A computational survey of density and band gap in crystals that contain aluminium

The table lists the density and band gap of 10 crystals that contain aluminium, calculated at the PBE level with the unnamed plane-wave code.

| crystal | structure | density (g/cm³) | band gap (eV) |
|---|---|---|---|
| AlInAs2 | Pmn2_1 | 4.605 | 0.4 |
| NbAl2Mo3N6 | P3m1 | 7.453 | 0.0 |
| TaNbAl4 | P2 | 6.260 | 0.0 |
| ScAlIn2N4 | Pmmm | 6.383 | 0.8 |
| Na6ZnAlSn | Cm | 2.250 | 0.0 |
| AlB2Sb3 | P3m1 | 5.230 | 0.0 |
| ScAl2BiO6 | R32 | 6.423 | 2.5 |
| Al6NiRh3Ru2 | Pmmm | 7.602 | 0.0 |
| AlCuO2 | R3m | 4.420 | 0.0 |
| AlGaBi2 | Cm | 6.391 | 0.0 |

The present results reveal no clear association between density and band gap. The highest density in the table, 7.602 g/cm³, belongs to Al6NiRh3Ru2, and the lowest, 2.250 g/cm³, to Na6ZnAlSn. A similar density does not imply a similar band gap, as the case of ScAlIn2N4 (6.383 g/cm³, 0.8 eV) and ScAl2BiO6 (6.423 g/cm³, 2.5 eV) shows.